## Table of maximum gap near the Fermi level and outward shift of the neighbours for point defects in crystals that contain lanthanum

The maximum gap near the Fermi level and outward shift of the neighbours given below were computed for 7 point defects in crystals that contain lanthanum at the PBE level, with VASP used for all runs.

```
crystal    crystal structure                                            defect  max. gap near the Fermi level (eV)  mean outward shift of neighbours (Å)
KLaTe2                  R-3m                La-on-K antisite, cell of 28 atoms                                1.46                                  -0.2
LaBeSbO               P4/nmm                      La vacancy, cell of 31 atoms                                0.65                                   0.2
LaCuTeO               P4/nmm                      Cu vacancy, cell of 31 atoms                                1.30                                   0.0
LaNbSi2O8              I-4m2         O vacancy (site 2 of 2), cell of 35 atoms                                1.10                                  -0.1
BaLaGaO4                I4mm                      Ga vacancy, cell of 34 atoms                                2.98                                   0.2
LaAgO2                  R-3m                       O vacancy, cell of 27 atoms                                1.59                                  -0.4
LaYTa2O8                  P2  Y-on-Ta antisite (site 1 of 2), cell of 24 atoms                                3.96                                   0.2
```

The smallest maximum gap near the Fermi level is obtained for the La vacancy in LaBeSbO (0.65 eV) and the largest maximum gap near the Fermi level for the Y-on-Ta antisite in LaYTa2O8 (3.96 eV). No consistent tendency linking maximum gap near the Fermi level to outward shift of the neighbours can be made out from these data.